# Sheets that contain gallium: energy above the bulk and density of states near the Fermi level

Listed here are 9 sheets that contain gallium, each with its energy above the bulk and density of states near the Fermi level as calculated in VASP at the PBE+D3(BJ) level.

| crystal | form | energy above the bulk (J/m²) | DOS within 0.2 eV of the Fermi level (states/eV per atom) |
|---|---|---|---|
| GaCuTeS | 2 layers | 0.20 | 0.47 |
| GaIn2S4 | 2 layers | 0.31 | 0.42 |
| GaIn2Se4 | single layer | 0.32 | 0.44 |
| GaIn2Te4 | single layer | 0.36 | 0.51 |
| GaCuSb2Se5 | single layer | 0.43 | 0.20 |
| MnAlGaSe4 | 2 layers | 0.43 | 0.26 |
| GaInSe3 | 3 layers | 0.44 | 0.08 |
| GaInO2 | 3 layers | 0.49 | 0.13 |
| MnGa2S4 | single layer | 0.50 | 0.31 |

On the whole, the density of states near the Fermi level runs against the energy above the bulk: where the energy above the bulk is higher, the density of states near the Fermi level tends to be lower. The tendency does not hold for GaIn2Te4 and GaIn2S4. Although the energy above the bulk of GaIn2Te4 is higher (0.36 J/m² against 0.31 J/m²), its density of states near the Fermi level is higher than that of GaIn2S4 (0.51 states/eV per atom against 0.42 states/eV per atom). GaIn2Te4 shows the highest density of states near the Fermi level in this set, 0.51 states/eV per atom, and GaInSe3 the lowest, 0.08 states/eV per atom.